### Calculated effective hole mass and minimum direct gap for crystals that contain gallium

The 9 crystals that contain gallium in this table are compared by effective hole mass and minimum direct gap. The calculations used optB86b-vdW and were run in VASP.

```
crystal           hole mass (mₑ)  minimum direct gap (eV)
Ga3In3WO12 (R3)             4.49                    2.279
Al3Ga3WO12 (R3)             2.25                    3.094
GaAlN2 (P3m1)               0.66                    2.813
AlGa2N3 (I-4m2)             0.47                    2.380
GaInS2 (P-6m2)              0.36                    1.004
Y2Sc5GaN8 (C222)            0.34                    0.353
Ga4TeSeS2 (P3m1)            0.25                    0.311
GaBPN (P-6m2)               0.25                    0.881
GaBSbAs (R3m)               0.14                    0.741
```

- No crystal in the table exceeds the minimum direct gap of Al3Ga3WO12, which is 3.094 eV, and none falls below that of Ga4TeSeS2, which is 0.311 eV.
- In most of the table, where the effective hole mass is larger, the minimum direct gap is larger as well.
- Compare Ga3In3WO12 (effective hole mass 4.49 mₑ, minimum direct gap 2.279 eV) with GaAlN2 (effective hole mass 0.66 mₑ, minimum direct gap 2.813 eV). The effective hole mass is larger for Ga3In3WO12, but the minimum direct gap is smaller, contrary to the tendency.
- Averaged over the 3 crystals that contain aluminium, the minimum direct gap is 2.762 eV, compared with 0.928 eV for the rest.